## Results for point defects in crystals that contain molybdenum: calculated defect formation energy, density of states near the Fermi level and maximum shift of a host atom

Calculations with r2SCAN+D3(BJ) in VASP 6.6.1 provided the defect formation energy, density of states near the Fermi level and maximum shift of a host atom of 7 point defects in crystals that contain molybdenum, which are presented in the following table.

| crystal | crystal structure | defect | defect formation energy (eV) | DOS within 0.4 eV of the Fermi level (states/eV per atom) | max. shift of a host atom (Å) |
|---|---|---|---|---|---|
| TaWMo2S8 | P3m1 | S vacancy (site 2 of 8), cell of 35 atoms | 3.14 | 0.1 | 0.362 |
| Nb2ReMoS8 | Pmm2 | Nb vacancy (site 2 of 2), cell of 23 atoms | 7.94 | 0.5 | 0.140 |
| ReMo3S8 | Pmm2 | S vacancy (site 4 of 4), cell of 23 atoms | 1.97 | 0.2 | 0.165 |
| NbMoSe2S2 | P3m1 | Se vacancy (site 2 of 4), cell of 35 atoms | 3.24 | 0.4 | 0.075 |
| Ta2WMoS8 | Pmm2 | S vacancy (next to 1 Mo and 2 Ta), cell of 23 atoms | 3.27 | 0.3 | 0.105 |
| Mo3SnS8 | P-6m2 | Mo vacancy (site 1 of 2), cell of 35 atoms | 6.10 | 0.1 | 0.331 |
| Nb2WMoSe8 | Pmm2 | He interstitial, cell of 25 atoms | 0.59 | 0.4 | 0.132 |

Averaged over the 3 crystals that contain niobium, the density of states near the Fermi level is 0.4 states/eV per atom. The remaining crystals average 0.2 states/eV per atom. On the whole, a higher density of states near the Fermi level is accompanied by a smaller maximum shift of a host atom. An exception is the Nb vacancy in Nb2ReMoS8. Its density of states near the Fermi level (0.5 states/eV per atom) is higher than that of the S vacancy in Ta2WMoS8 (0.3 states/eV per atom), yet its maximum shift of a host atom, 0.140 Å, is larger than the 0.105 Å of the S vacancy in Ta2WMoS8.

The defects considered carry no charge. Their energies are stated for atoms exchanged with the pure elements.